Distance to the site's neighbours and change in volume per atom in a set of point defects in crystals that contain tin

Here are distance to the site's neighbours and change in volume per atom for 10 point defects in crystals that contain tin. Every value was calculated with GFN1-xTB, using tblite 0.8.0.

\begin{tabular}{lrrrr}
\hline
crystal & crystal structure & defect & mean distance to neighbours (Å) & change in volume (\%) \\
\hline
Si3Ge5Sn2 & C2 & 10\% C & 2.1043 & -6.772 \\
SiGe2Sn3 & Imm2 & 10\% As & 2.6208 & -0.123 \\
Si4SnC5 & P3m1 & N-doped, cell of 30 atoms & 1.9512 & -0.747 \\
Si2GeSn & R3m & Sb-doped, cell of 28 atoms & 2.6285 & -0.384 \\
Si2Sn & P3m1 & 12.5\% Sb & 2.6070 & -0.938 \\
Si2Ge3Sn & P3m1 & 16.7\% Sb & 2.7137 & 2.596 \\
Si5Sn & P-3m1 & 2.5\% P & 2.4304 & -0.567 \\
Si3Ge4Sn & Cm & 25\% C & 2.1124 & -15.846 \\
Si5Sn3 & P3m1 & 16.7\% Al & 2.5160 & -1.825 \\
Ge7Sn & Amm2 & 3.57\% As & 2.5745 & 0.137 \\
\hline
\end{tabular}

- Si2Ge3Sn with 16.7% Sb has the largest distance to the site's neighbours here (2.7137 Å), and N-doped Si4SnC5 the smallest (1.9512 Å).
- In general, a larger distance to the site's neighbours comes with a larger change in volume per atom in this table.
- Not every crystal follows the trend. For Sb-doped Si2GeSn the distance to the site's neighbours is 2.6285 Å, larger than the 2.5745 Å of Ge7Sn with 3.57% As, and still its change in volume per atom (-0.384 %) is smaller than that of Ge7Sn with 3.57% As (0.137 %).
- The distance to the site's neighbours of Si3Ge5Sn2 with 10% C (2.1043 Å) is close to that of Si3Ge4Sn with 25% C (2.1124 Å). Their change in volume per atom, however, is -6.772 % and -15.846 % respectively.